Log entry: density of states near the Fermi level and defect formation energy of nitrogen vacancies

The numbers in this table are calculated, not measured: density of states near the Fermi level and defect formation energy for 10 nitrogen vacancies, from LDA runs in VASP.

```json
[
  {"crystal": "Hf5CN4", "crystal structure": "R-3m", "defect": "N vacancy (site 1 of 2), cell of 29 atoms", "DOS within 0.4 eV of the Fermi level (states/eV per atom)": 0.27, "defect formation energy (eV)": 3.970},
  {"crystal": "Ta2W2CN3", "crystal structure": "Cmm2", "defect": "N vacancy (next to 4 Ta and 2 W), cell of 31 atoms", "DOS within 0.4 eV of the Fermi level (states/eV per atom)": 0.28, "defect formation energy (eV)": 4.280},
  {"crystal": "Nb2CN", "crystal structure": "R-3m", "defect": "N vacancy, cell of 27 atoms", "DOS within 0.4 eV of the Fermi level (states/eV per atom)": 0.34, "defect formation energy (eV)": 1.928},
  {"crystal": "TiN", "crystal structure": "rock salt", "defect": "N vacancy, cell of 53 atoms", "DOS within 0.4 eV of the Fermi level (states/eV per atom)": 0.41, "defect formation energy (eV)": -1.000},
  {"crystal": "ZrTiN2", "crystal structure": "P4/mmm", "defect": "N vacancy (next to 2 Ti and 4 Zr), cell of 31 atoms", "DOS within 0.4 eV of the Fermi level (states/eV per atom)": 0.41, "defect formation energy (eV)": 3.828},
  {"crystal": "ZrHfMoN3", "crystal structure": "P3m1", "defect": "N vacancy (site 1 of 6), cell of 47 atoms", "DOS within 0.4 eV of the Fermi level (states/eV per atom)": 0.43, "defect formation energy (eV)": 4.230},
  {"crystal": "Ti2NbN3", "crystal structure": "C2/m", "defect": "N vacancy (site 3 of 4), cell of 23 atoms", "DOS within 0.4 eV of the Fermi level (states/eV per atom)": 0.43, "defect formation energy (eV)": 2.927},
  {"crystal": "Ti3WN4", "crystal structure": "P-3m1", "defect": "N vacancy (next to 6 Ti), cell of 31 atoms", "DOS within 0.4 eV of the Fermi level (states/eV per atom)": 0.47, "defect formation energy (eV)": 4.348},
  {"crystal": "Ti4ZnSnN2", "crystal structure": "P-6m2", "defect": "N vacancy, cell of 31 atoms", "DOS within 0.4 eV of the Fermi level (states/eV per atom)": 0.62, "defect formation energy (eV)": 5.315},
  {"crystal": "WMoN2", "crystal structure": "P3m1", "defect": "N vacancy (next to 1 Mo and 3 W), cell of 35 atoms", "DOS within 0.4 eV of the Fermi level (states/eV per atom)": 0.65, "defect formation energy (eV)": 1.811}
]
```

Knowing the defect formation energy here doesn't tell you much about the density of states near the Fermi level. The N vacancy in Ti4ZnSnN2 comes out with the highest defect formation energy, 5.315 eV. The lowest defect formation energy belongs to the N vacancy in TiN, at -1.000 eV. The N vacancy in Ta2W2CN3 and the N vacancy in Ti3WN4 sit side by side in defect formation energy, at 4.280 eV and 4.348 eV, but come apart in density of states near the Fermi level, at 0.28 states/eV per atom and 0.47 states/eV per atom. We treat the defects as neutral and give their energies for exchange of atoms with the pure elements.